## Elastic constant C11 and Young's modulus for a set of crystals of space group P-4m2

The table below lists the elastic constant C11 and Young's modulus of 13 crystals of space group P-4m2, all calculated with PET-OMAD-S+D3(BJ) in UPET 0.3.1.

```
crystal,C11 (GPa),Young's modulus (GPa)
GaAlN2,368.94,270.4
AlB3P4,257.58,214.4
AlGa3P4,154.25,113.2
GaAlP2,154.09,111.8
Ga2AsP,137.66,101.5
Al2AsP,140.12,98.7
GaAlAs2,128.96,94.4
AlIn3P4,124.90,84.8
GaInAs2,108.36,75.0
In2AsP,109.22,72.9
GaAlSb2,98.15,71.5
GaInSb2,88.13,60.4
Mg2SeS,78.55,36.5
```

The highest Young's modulus in the table belongs to GaAlN2 (270.4 GPa), the lowest to Mg2SeS (36.5 GPa). As a rule, though not always, a crystal with a higher Young's modulus also has a higher elastic constant C11. An exception is found in Ga2AsP and Al2AsP, where the crystal with the higher Young's modulus, Ga2AsP (101.5 GPa against 98.7 GPa), has the lower elastic constant C11, 137.66 GPa against 140.12 GPa. Down one group of the periodic table, the Young's modulus changes direction along the way: Al2AsP 98.7 GPa, Ga2AsP 101.5 GPa, In2AsP 72.9 GPa.